The table lists the elastic constant C44, Debye temperature and mean nearest-neighbour distance of 13 crystals that contain cobalt, as calculated with rigid-ion Morse in LAMMPS 22 Jul 2025.

```
crystal	structure	C44 (GPa)	elastic Debye temperature (K)	mean nearest-neighbour distance (Å)
MgCoO2	R3m	28	412.78	1.98
MgCo7O8	P3m1	40	382.18	1.98
ZrCoO3	R-3	41	460.14	2.07
ZrTiCo2O6	R3	43	517.60	1.99
TiCo2SnO6	R3	45	508.41	1.98
Zr2CoNiO6	R3	47	480.00	2.07
ZrTiCoNiO6	R3	50	537.25	1.99
MgTi2CoO6	R3	52	633.19	1.93
Ti2CoNiO6	R3	54	604.12	1.93
Ca3TiCoO6	R-3c	55	542.13	2.07
Mn3Co2O5	R-3m	81	567.68	2.17
ZnCr4CoO8	F-43m	95	584.50	1.98
CoSnO3	R3c	99	560.03	2.03
```

The highest elastic constant C44 in the table is found for CoSnO3 (99 GPa), the lowest for MgCoO2 (28 GPa). A tendency can be seen for the elastic constant C44 to be higher in crystals whose Debye temperature is higher. An exception is found for MgTi2CoO6 and CoSnO3: the Debye temperature of MgTi2CoO6 is higher (633.19 K against 560.03 K), yet its elastic constant C44 is lower (52 GPa against 99 GPa). Averaged over the 3 crystals that contain magnesium, the elastic constant C44 is 40 GPa. For the remaining crystals, the average is 61 GPa.